### Table of longitudinal speed of sound and volume per atom for crystals of space group P-62m

Listed are 11 crystals of space group P-62m with their longitudinal speed of sound and volume per atom, as calculated in SevenNet 0.13.0 with SevenNet-0.

```
crystal      longitudinal speed of sound (km/s)  volume per atom (Å³)
Ba3Sr2CaO6                                  4.6                  19.1
Zr3Co3Si2Ge                                 5.7                  15.2
CaAgAs                                      3.8                  21.9
ThCs2F6                                     3.3                  20.1
ThK2F6                                      3.7                  16.5
TiNiSi                                      6.9                  13.1
Co3W3Si2Ge                                  5.0                  13.1
HfFePb                                      3.3                  19.5
TaNb5C3N3                                   6.6                  11.2
ThRb2F6                                     3.5                  18.1
ThNa2F6                                     3.8                  13.6
```

Where the longitudinal speed of sound was higher, the volume per atom was mostly smaller. The comparison of CaAgAs with ThRb2F6 ran the other way. With 3.8 km/s against 3.5 km/s, CaAgAs had the higher longitudinal speed of sound, yet its volume per atom of 21.9 Å³ was larger than the 18.1 Å³ of ThRb2F6. Likewise, Ba3Sr2CaO6 had a higher longitudinal speed of sound than ThK2F6 (4.6 km/s against 3.7 km/s), while the volume per atom of Ba3Sr2CaO6 (19.1 Å³) was larger than that of ThK2F6 (16.5 Å³). Crystals that contain silicon, 3 in all, averaged 5.9 km/s in longitudinal speed of sound, against 4.1 km/s for the remaining ones. Down the group (ThNa2F6 3.8 km/s, ThK2F6 3.7 km/s, ThRb2F6 3.5 km/s, ThCs2F6 3.3 km/s), the longitudinal speed of sound went down step by step.